# Tabulated shear modulus and elastic constant C44 for crystals of space group R3m

Collected below are the shear modulus and elastic constant C44 of 9 crystals of space group R3m, obtained from MACE-MPA-0 calculations carried out with MACE. Unlike the other columns, the mean atomic mass requires no calculation, since it is fixed by the formula.

| crystal | shear modulus (GPa) | C44 (GPa) | mean atomic mass (u) |
|---|---|---|---|
| Co7W3Mo3 | 102 | 84.9 | 96 |
| Al2GaIn2As5 | 26 | 22.0 | 73 |
| LiGaAsI | 15 | 10.6 | 70 |
| HfTi4Cr2N7 | 122 | 137.6 | 41 |
| AlGa4As5 | 34 | 29.2 | 68 |
| Ta2Co9W | 114 | 98.1 | 90 |
| CaHfO2 | 18 | 21.5 | 63 |
| Li2AlAuAs2 | 21 | 18.8 | 65 |
| In5Au2Sb7 | 9 | 3.1 | 130 |

Crystals with a higher shear modulus tend to have a higher elastic constant C44 as well. The tendency is not without exceptions. Thus Li2AlAuAs2 has a higher shear modulus than CaHfO2 (21 GPa against 18 GPa), yet its elastic constant C44 is lower: 18.8 GPa compared with 21.5 GPa. Within this set, HfTi4Cr2N7 shows the highest elastic constant C44 and In5Au2Sb7 the lowest.